The table below gives the calculated density, lattice parameter c, mean nearest-neighbour distance and density of states near the Fermi level of 10 crystals with the hcp structure, obtained with revTPSS in VASP.

| crystal | density (g/cm³) | c (Å) | mean nearest-neighbour distance (Å) | DOS within 0.2 eV of the Fermi level (states/eV per atom) |
|---|---|---|---|---|
| Cd | 8.902 | 5.51 | 2.97 | 0.24 |
| Nb | 8.361 | 5.17 | 2.87 | 1.39 |
| Hf | 13.676 | 5.00 | 3.10 | 0.79 |
| Mo | 10.067 | 4.85 | 2.75 | 1.28 |
| Al | 2.769 | 4.70 | 2.82 | 0.41 |
| V | 6.292 | 4.63 | 2.59 | 1.71 |
| Ti | 4.742 | 4.60 | 2.85 | 1.02 |
| Tc | 11.527 | 4.37 | 2.69 | 0.97 |
| Os | 22.794 | 4.31 | 2.67 | 0.57 |
| Co | 9.411 | 3.98 | 2.44 | 0.82 |

In most cases a crystal with a larger mean nearest-neighbour distance also has a larger lattice parameter c. One exception is Ti, whose mean nearest-neighbour distance of 2.85 Å is larger than the 2.75 Å of Mo, whilst its lattice parameter c, 4.60 Å, is smaller than 4.85 Å. The tendency also fails for Tc and V, where Tc has the larger mean nearest-neighbour distance, at 2.69 Å against 2.59 Å, while its lattice parameter c of 4.37 Å is smaller than the 4.63 Å of V. The largest mean nearest-neighbour distance belongs to Hf (3.10 Å), the smallest mean nearest-neighbour distance to Co (2.44 Å).